**Overview of the calculated density, mean nearest-neighbour distance and lattice thermal conductivity at 300 K of crystals that contain gallium**

For 6 crystals that contain gallium, the density, mean nearest-neighbour distance and lattice thermal conductivity at 300 K were calculated with PET-MAD-S 1.6 using UPET, and the results are given in the table.

```
crystal,structure,density (g/cm³),mean nearest-neighbour distance (Å),lattice thermal conductivity at 300 K (W/(m K))
Ga4BiAs3,P-43m,5.93,2.51,14.86
GaIn5N6,P3m1,6.78,2.10,49.29
GaIn5AsP5,Pmm2,4.80,2.52,24.64
Ga2Te3,Imm2,5.43,2.61,4.93
Al3Ga2As5,I-4m2,4.32,2.46,34.17
GaIn2SbAs2,I-4m2,5.55,2.61,9.72
```

Across the table, a higher lattice thermal conductivity at 300 K mostly coincides with a smaller mean nearest-neighbour distance. The tendency does not hold for GaIn5AsP5 and Ga4BiAs3. With a lattice thermal conductivity at 300 K of 24.64 W/(m K), GaIn5AsP5 exceeds Ga4BiAs3 (14.86 W/(m K)), but its mean nearest-neighbour distance, 2.52 Å, is larger than that of Ga4BiAs3, 2.51 Å.